### Volume per atom and maximum atomic spin moment for crystals that contain chlorine

Calculations with r2SCAN+rVV10 in VASP 6.6.1 gave the volume per atom and maximum atomic spin moment shown here. The set covers 8 crystals that contain chlorine.

```
crystal            volume per atom (Å³)  max. spin moment of an atom (μB)
Re2S4Cl5 (P1)                      25.8                               0.9
FeCl3 (R-3)                        22.7                               4.0
VCl3 (R-3)                         22.2                               1.9
FeCl2 (C2/m)                       21.1                               3.6
FeCl2 (CdI2 type)                  20.4                               3.6
CoCl2 (R-3m)                       20.4                               2.6
CoCl2 (fluorite)                   18.7                               2.6
CrClO (Pmmn)                       15.7                               2.9
```

Top of the range in volume per atom: Re2S4Cl5, 25.8 Å³. Bottom: CrClO, 15.7 Å³. No clear trend links the volume per atom to the maximum atomic spin moment here.